Scope: 13 films with (001) faces. Quantities: surface energy, work function, density of states near the Fermi level and mean nearest-neighbour distance. All were calculated with LDA in SIESTA.

```
crystal      crystal structure    film  surface energy (J/m²)  work function (eV)  DOS within 0.2 eV of the Fermi level (states/eV per atom)  mean nearest-neighbour distance (Å)
MnAu2(001)              I4/mmm  17.4 Å                    2.2                4.87                                                       0.43                               2.7033
WMo2(001)                 Fmmm  13.3 Å                    3.4                4.53                                                       0.76                               2.6592
W2Mo(001)                 Fmmm   6.7 Å                    3.9                4.88                                                       0.89                               2.6524
TiCu(001)               P4/nmm  17.5 Å                    3.1                3.56                                                       0.92                               2.5236
Ni3Sn4(001)               C2/m  10.2 Å                    1.3                4.35                                                       0.58                               2.5234
LiZn(001)                Fd-3m   8.9 Å                    1.3                2.89                                                       0.38                               2.5221
TiSi2(001)                Fddd   6.4 Å                    2.3                3.81                                                       0.86                               2.5193
Al2Ni(001)                Immm  12.0 Å                    1.8                4.08                                                       0.48                               2.5127
ScS(001)             rock salt  12.9 Å                    0.8                3.06                                                       0.50                               2.5025
BaNiS2(001)             P4/nmm   8.8 Å                    0.4                4.10                                                       0.45                               2.4717
VNi2(001)                 Immm   3.8 Å                    3.7                4.98                                                       1.99                               2.4443
NiSi(001)                P2_13   8.9 Å                    1.3                4.85                                                       0.31                               2.2934
VO2(001)              P4_2/mnm   4.2 Å                    2.0                4.67                                                       0.40                               1.7928
```

The trend is positive. Crystals whose density of states near the Fermi level is higher usually show a higher surface energy. Ni3Sn4(001) and MnAu2(001) do not fit. With 0.58 states/eV per atom against 0.43 states/eV per atom, Ni3Sn4(001) has the higher density of states near the Fermi level. Its surface energy, 1.3 J/m², is nonetheless lower than that of MnAu2(001), 2.2 J/m². The same kind of exception occurs for ScS(001) and VO2(001). ScS(001) has the higher density of states near the Fermi level, 0.50 states/eV per atom compared with 0.40 states/eV per atom. Its surface energy, however, is lower, 0.8 J/m² compared with 2.0 J/m². The density of states near the Fermi level ranges from 0.31 states/eV per atom for NiSi(001) to 1.99 states/eV per atom for VNi2(001).